We calculated the maximum atomic spin moment and formation energy of 11 crystals that contain caesium with PBE in Quantum ESPRESSO 7.5, and the table summarizes the results. The mean atomic mass is included for reference. It is fixed by the formula, not computed.

```
crystal	structure	mean atomic mass (u)	max. spin moment of an atom (μB)	formation energy (eV/atom)
Cs2Mo	Pnma	120.6	4.6	1.5777
CsMn2Bi2	I4/mmm	132.1	4.0	0.0869
CsMn2P2	I4/mmm	60.9	1.8	-0.5176
Cs2MnPtI6	P-3m1	127.7	4.4	-0.8534
Cs2MnNiI6	P-3m1	114.1	4.4	-0.9223
CsMnI3	P6_3/mmc	113.7	4.4	-1.0547
Cs6Cr2O5	Cm	75.5	1.6	-1.2606
CsYMn2O6	P-6m2	42.8	2.4	-1.7951
Cs2NiAuF6	Fm-3m	63.5	1.1	-1.8861
CsIn2MoF6	Fm-3m	57.2	1.6	-2.0318
Cs2TiAgF6	Fm-3m	53.6	0.7	-2.6807
```

Cs2Mo has the largest maximum atomic spin moment in the table (4.6 μB), and Cs2TiAgF6 the smallest (0.7 μB). The maximum atomic spin moment and the formation energy tend to go together in this table: a larger maximum atomic spin moment usually comes with a higher formation energy. CsMnI3 and CsMn2P2 go against this trend. CsMnI3 has the larger maximum atomic spin moment of the two (4.4 μB against 1.8 μB), yet its formation energy (-1.0547 eV/atom) is lower than that of CsMn2P2 (-0.5176 eV/atom). If we separate out the 3 crystals that contain fluorine, their mean maximum atomic spin moment comes to 1.1 μB, against 3.5 μB for the rest.